I calculated the band gaps of 9 crystals of space group P-43m with RPBE, using Quantum ESPRESSO, and collected the results in the following table. The atomic positions and cell shapes came from an earlier relaxation with PBEsol. No calculation was needed for the mean atomic mass, as it was obtained from the formula of each crystal.

```
crystal   mean atomic mass (u)  band gap (eV)
Ga3SbN4                   48.4          0.000
Ga3AlN4                   36.5          2.451
Zn3CdSe4                  78.1          1.246
VCu3Se4                   69.7          0.879
TaCu3Se4                  85.9          1.637
Ga3InN4                   47.5          1.118
NbCu3Se4                  74.9          1.401
YGa3N4                    44.3          1.540
TaCu3S4                   62.5          1.974
```

At the top end, the band gap of Ga3AlN4 was 2.451 eV. At the bottom end was Ga3SbN4, with a band gap of 0.000 eV. Across the table, the mean atomic mass did not follow the band gap in any clear way. The series VCu3Se4 0.879 eV, NbCu3Se4 1.401 eV, TaCu3Se4 1.637 eV replaced one element by the member below it in the same group, and each replacement raised the band gap.